The table below lists the Poisson's ratio, mean nearest-neighbour distance and shear modulus of 11 crystals that contain tellurium, all calculated with MACE-MPA-0+D3(BJ) in MACE.

<table>
<tr><th>crystal</th><th>Poisson's ratio</th><th>mean nearest-neighbour distance (Å)</th><th>shear modulus (GPa)</th></tr>
<tr><td>ZrSiTe (P4/nmm)</td><td>0.2111</td><td>2.781</td><td>76</td></tr>
<tr><td>WMoTe4 (P-6m2)</td><td>0.2517</td><td>2.723</td><td>28</td></tr>
<tr><td>W3MoTe8 (Pmm2)</td><td>0.2544</td><td>2.709</td><td>27</td></tr>
<tr><td>Hf2TeSe3 (P2_1/m)</td><td>0.1573</td><td>2.699</td><td>24</td></tr>
<tr><td>Cd3Te3O10 (P2_1)</td><td>0.3309</td><td>1.958</td><td>23</td></tr>
<tr><td>Bi2Sb2TeSe2S3 (Pm)</td><td>0.3040</td><td>2.832</td><td>16</td></tr>
<tr><td>Mg3Zn2CdTe6 (P3m1)</td><td>0.3592</td><td>2.725</td><td>14</td></tr>
<tr><td>MgBeCd2Te4 (Cm)</td><td>0.3666</td><td>2.623</td><td>14</td></tr>
<tr><td>AlInTe2 (P-6m2)</td><td>0.2787</td><td>2.709</td><td>13</td></tr>
<tr><td>Cd4TeSe2S (Cm)</td><td>0.3746</td><td>2.632</td><td>12</td></tr>
<tr><td>Cd8Te6SeS (Pmm2)</td><td>0.3714</td><td>2.715</td><td>12</td></tr>
</table>

There is an inverse tendency here: a higher shear modulus usually comes with a lower Poisson's ratio. The tendency does not always hold. For WMoTe4 the shear modulus is 28 GPa, for Hf2TeSe3 it is 24 GPa. The Poisson's ratio of WMoTe4 is 0.2517, which is higher than the 0.1573 of Hf2TeSe3.